Computed density of states near the Fermi level and mean nearest-neighbour distance of crystals of space group Cmm2

For 10 crystals of space group Cmm2, the table gives the density of states near the Fermi level and mean nearest-neighbour distance, as calculated with PBEsol in VASP. The column of mean atomic mass is derived from the formula alone.

```
crystal    DOS within 0.2 eV of the Fermi level (states/eV per atom)  mean atomic mass (u)  mean nearest-neighbour distance (Å)
Hf2NbMoC4                                                      0.699                    74                                 2.22
Ta2NbMoC4                                                      0.684                    75                                 2.22
NbMo                                                           0.645                    94                                 2.73
TiW                                                            1.344                   116                                 2.70
Zr2V3W4Mo                                                      0.956                   117                                 2.61
W3Mo5                                                          0.588                   129                                 2.72
TaW2Mo3                                                        0.469                   139                                 2.71
TaW2Mo                                                         0.388                   161                                 2.72
Ta2NbW3                                                        0.731                   168                                 2.74
Ta5W3                                                          0.848                   182                                 2.75
```

In most cases, the crystal with the higher mean atomic mass also has the larger mean nearest-neighbour distance. An exception: the mean atomic mass of TaW2Mo3 is higher than that of NbMo (139 u against 94 u), but its mean nearest-neighbour distance is smaller (2.71 Å against 2.73 Å).